**Table: band gap on the k-point mesh and maximum atomic spin moment of crystals of space group Fm-3m that contain fluorine**

For 11 crystals of space group Fm-3m that contain fluorine, the band gap on the k-point mesh and maximum atomic spin moment were calculated with r2SCAN using VASP. The results are tabulated below. Geometry: relaxed with PBE+U prior to the calculations recorded here. Zero stands for any gap under 0.1 eV.

| crystal | gap on the k-point mesh (eV) | max. spin moment of an atom (μB) |
|---|---|---|
| Rb2KFeF6 | 2.83 | 4.3 |
| KTl2FeF6 | 2.80 | 4.3 |
| Rb2NaFeF6 | 2.82 | 4.3 |
| LiTl2FeF6 | 2.21 | 4.3 |
| K2TlFeF6 | 1.88 | 4.3 |
| Rb2MnAgF6 | 0.00 | 4.0 |
| K2CrAgF6 | 2.85 | 2.9 |
| Cs2KNiF6 | 1.11 | 2.2 |
| K2LiNiF6 | 0.00 | 2.1 |
| Cs2InNiF6 | 0.00 | 1.6 |
| V3PbO4F6 | 0.00 | 1.1 |

Crystals with a larger maximum atomic spin moment mostly had a larger band gap on the k-point mesh as well. One case ran the other way: LiTl2FeF6, with the larger maximum atomic spin moment (4.3 μB against 2.9 μB for K2CrAgF6), had a band gap on the k-point mesh of 2.21 eV, smaller than the 2.85 eV of K2CrAgF6. Rb2MnAgF6 and Cs2KNiF6 also went against the trend. Rb2MnAgF6 had the larger maximum atomic spin moment of the two (4.0 μB against 2.2 μB), but its band gap on the k-point mesh was smaller, at 0.00 eV against 1.11 eV for Cs2KNiF6. Mean band gap on the k-point mesh: 2.51 eV for the 5 crystals that contain iron, 0.66 eV for the others.